**The band gaps of crystals that contain oxygen from calculation**

The calculations used PBEsol0 as implemented in VASP. They were carried out for 12 crystals that contain oxygen. The table gives the resulting band gaps. Structures were not relaxed in this step. They had been relaxed beforehand with PBE. The column of mean atomic mass was not calculated. It is derived from each formula.

| crystal | structure | mean atomic mass (u) | band gap (eV) |
|---|---|---|---|
| Sc2Si2O7 | C2/m | 23.46 | 7.1 |
| YScAl2O6 | P-3m1 | 28.38 | 6.1 |
| SiGe2SnO8 | P-1 | 35.00 | 3.6 |
| Zr2GeO6 | C2 | 39.01 | 6.8 |
| Sr2ZrTiO6 | Pmm2 | 41.03 | 4.7 |
| SrZrO3 | cubic perovskite | 45.37 | 5.5 |
| LaScO3 | P3m1 | 46.37 | 5.8 |
| ZnCdO2 | R3m | 52.45 | 1.9 |
| Ba2TiSnO6 | Fm-3m | 53.72 | 4.8 |
| Ba2SrSn3O9 | P-3m1 | 57.49 | 2.8 |
| PbBiSbO6 | P312 | 70.44 | 2.5 |
| Hf2AsBrO2 | P2_1 | 90.63 | 2.6 |

In most pairs of crystals, the one with the higher mean atomic mass has the smaller band gap. Compare LaScO3 with SiGe2SnO8. LaScO3 has the higher mean atomic mass of the two, 46.37 u against 35.00 u. Its band gap is still larger, 5.8 eV against 3.6 eV. This pair is an exception. Sc2Si2O7 has the largest band gap of the table, 7.1 eV. ZnCdO2 has the smallest, 1.9 eV.